The following table gives calculated values of defect formation energy and density of states near the Fermi level for 12 point defects in crystals that contain arsenic. The calculations were carried out in VASP 6.6.1 at the LDA level.

| crystal | crystal structure | defect | defect formation energy (eV) | DOS within 0.4 eV of the Fermi level (states/eV per atom) |
|---|---|---|---|---|
| In2Pt10AsP | Pmmm | P-on-In antisite, cell of 28 atoms | 2.087 | 0.317 |
| ZrAs2 | Pnma | As vacancy (8-fold site), cell of 23 atoms | 1.405 | 0.256 |
| PdAs2 | Pa-3 | As vacancy, cell of 23 atoms | 1.709 | 0.293 |
| Ga3SbAsP | P3m1 | Ga vacancy (next to 1 As and 3 Sb), cell of 23 atoms | 1.478 | 0.225 |
| GaInSbAs | R3m | Sb interstitial, cell of 53 atoms | 2.232 | 0.162 |
| AlGaBiAs | R3m | Ga-on-As antisite, cell of 28 atoms | 1.128 | 0.212 |
| KFe2As2 | I4/mmm | K vacancy, cell of 24 atoms | 1.937 | 0.904 |
| AlGa3Sb2As2 | P3m1 | Sb vacancy (site 2 of 2), cell of 31 atoms | 2.218 | 0.111 |
| ZrAs | rock salt | Zr vacancy, cell of 31 atoms | 2.026 | 0.437 |
| CuGeAs | half-Heusler | Cu vacancy, cell of 23 atoms | 0.305 | 0.306 |
| In2SbAs3 | P-6m2 | Sb vacancy, cell of 23 atoms | 1.330 | 0.483 |
| Ga2InSbAs2 | P3m1 | In-on-As antisite (next to 3 Ga and 1 In), cell of 24 atoms | 1.643 | 0.225 |

In the present set, the density of states near the Fermi level varies without any clear dependence on the defect formation energy. Within the table, the Sb interstitial in GaInSbAs has the highest defect formation energy, at 2.232 eV, while the Cu vacancy in CuGeAs has the lowest, at 0.305 eV.

All defects considered are neutral, with energies given for atoms exchanged with the pure elements.